This table contains density, mean nearest-neighbour distance and formation energy of 14 crystals of space group R-3c, computed at the PET-OMat-S level with UPET 0.3.1.

```
crystal   density (g/cm³)  mean nearest-neighbour distance (Å)  formation energy (eV/atom)
KLiBr3                3.2                                 2.85                      -1.310
KNaBr3                3.0                                 3.00                      -1.285
KHgBr3                4.7                                 2.94                      -1.067
Mn2S3                 4.5                                 2.32                      -0.584
LaWAs3                7.9                                 2.63                      -0.339
Al5Mo                 4.1                                 2.73                      -0.236
NbAl5                 3.9                                 2.77                      -0.227
TaAl5                 5.3                                 2.77                      -0.177
VAl5                  3.3                                 2.72                      -0.157
Al5Co                 3.7                                 2.71                      -0.097
Pd2RuBi3             11.6                                 2.79                      -0.057
AlH3                  1.4                                 1.72                      -0.029
Ni3C                  8.0                                 1.88                       0.035
RuH3                  6.8                                 1.75                       0.348
```

The formation energy ranges from -1.310 eV/atom for KLiBr3 to 0.348 eV/atom for RuH3. In general, the formation energy is lower where the mean nearest-neighbour distance is larger. One exception is given by Pd2RuBi3 and Mn2S3, with values of mean nearest-neighbour distance of 2.79 Å and 2.32 Å and values of formation energy of -0.057 eV/atom and -0.584 eV/atom. Here the crystal with the larger mean nearest-neighbour distance, Pd2RuBi3, has the higher formation energy. No monotonic trend in formation energy is found down the group in the series VAl5 -0.157 eV/atom, NbAl5 -0.227 eV/atom, TaAl5 -0.177 eV/atom, in which only one element is varied.